The table lists 7 point defects in crystals that contain selenium together with their substitution energy, density of states near the Fermi level and distance to the site's neighbours, as calculated with rVV10 in the unnamed plane-wave code.

```
crystal	crystal structure	defect	substitution energy (eV)	DOS within 0.4 eV of the Fermi level (states/eV per atom)	mean distance to neighbours (Å)
TaSe2	P-6m2	P-doped, cell of 36 atoms	1.2	0.688	2.4718
Hf2TeSeS2	P3m1	Cl-doped, cell of 24 atoms	-1.4	0.301	2.6827
AuSe	C2/m	S-doped, cell of 24 atoms	-0.1	0.195	2.4186
TiSe2	CdI2 type	Mn-doped, cell of 27 atoms	2.1	0.403	2.5225
VSe2	CdI2 type	Br-doped, cell of 27 atoms	-0.8	0.691	2.7017
PtSe2	CdI2 type	Na-doped, cell of 54 atoms	0.5	0.296	2.8071
NbWSe4	P-6m2	Mo-doped, cell of 24 atoms	-0.4	0.415	2.5894
```

At the top end of the density of states near the Fermi level column is Br-doped VSe2 (0.691 states/eV per atom), and at the bottom end is S-doped AuSe (0.195 states/eV per atom). Across these crystals, the distance to the site's neighbours does not follow the density of states near the Fermi level in any obvious direction.